### Density of states near the Fermi level, lattice parameter c and mean nearest-neighbour distance for a set of crystals with the rutile structure

The table below lists the calculated density of states near the Fermi level, lattice parameter c and mean nearest-neighbour distance of 6 crystals with the rutile structure. All values were obtained with AM05 in VASP 6.6.1.

| crystal | DOS within 0.2 eV of the Fermi level (states/eV per atom) | c (Å) | mean nearest-neighbour distance (Å) |
|---|---|---|---|
| TiSe2 | 0.207 | 3.46 | 2.4695 |
| CoGe2 | 0.493 | 3.05 | 2.2695 |
| NbO2 | 0.509 | 2.90 | 2.0311 |
| WO2 | 0.291 | 2.67 | 1.9671 |
| RuO2 | 0.589 | 3.09 | 1.9339 |
| VO2 | 0.526 | 2.81 | 1.9100 |

Among these crystals, TiSe2 has the largest mean nearest-neighbour distance (2.4695 Å), while VO2 has the smallest (1.9100 Å). There is a general tendency for the mean nearest-neighbour distance to be smaller in crystals whose density of states near the Fermi level is higher. Against this trend, CoGe2 has a higher density of states near the Fermi level than WO2 (0.493 states/eV per atom versus 0.291 states/eV per atom), and still the mean nearest-neighbour distance of CoGe2 is larger: 2.2695 Å against 1.9671 Å.